## Computed values of density of states near the Fermi level and change in volume per atom for point defects in crystals that contain oxygen

Calculated values of density of states near the Fermi level and change in volume per atom are given below for 11 point defects in crystals that contain oxygen. All were obtained with r2SCAN using VASP.

```
crystal    crystal structure                      defect  DOS within 0.4 eV of the Fermi level (states/eV per atom)  change in volume (%)
Zr3O                    R-3c  Se-doped, cell of 32 atoms                                                        0.6                 3.613
IrO2                  rutile  Ti-doped, cell of 24 atoms                                                        0.4                −0.097
La2BiO2               I4/mmm                      25% Lu                                                        0.1                −4.612
NbVCO                    R3m                     14.3% P                                                        0.5                 3.815
Ti2O               CdI2 type  Mo-doped, cell of 27 atoms                                                        0.4                 0.056
BaBiO3                  C2/m                     8.33% N                                                        0.1                −1.269
LaCuO3                  R-3c                      25% Cd                                                        0.3                 6.287
Ba2ZrTaO6             P4/mmm  Na-doped, cell of 30 atoms                                                        0.2                −1.335
TiNbIr2O8               Cmmm   N-doped, cell of 24 atoms                                                        0.2                 0.375
Na3InO2                 Pmmm  Cd-doped, cell of 24 atoms                                                        0.2                 0.401
BaReO3      cubic perovskite                    14.3% Bi                                                        0.5                 4.579
```

Crystals with a higher density of states near the Fermi level tend to have a larger change in volume per atom as well. This tendency is not followed by Se-doped Zr3O and LaCuO3 with 25% Cd. Although Se-doped Zr3O has the higher density of states near the Fermi level (0.6 states/eV per atom against 0.3 states/eV per atom), its change in volume per atom is smaller (3.613 % against 6.287 %). The tendency is likewise not followed by Ti-doped IrO2 and Cd-doped Na3InO2. The higher density of states near the Fermi level is found for Ti-doped IrO2 (0.4 states/eV per atom, compared with 0.2 states/eV per atom for Cd-doped Na3InO2), while the change in volume per atom of Ti-doped IrO2, −0.097 %, is smaller than that of Cd-doped Na3InO2, 0.401 %. Of all entries, the change in volume per atom is largest for LaCuO3 with 25% Cd (6.287 %) and smallest for La2BiO2 with 25% Lu (−4.612 %).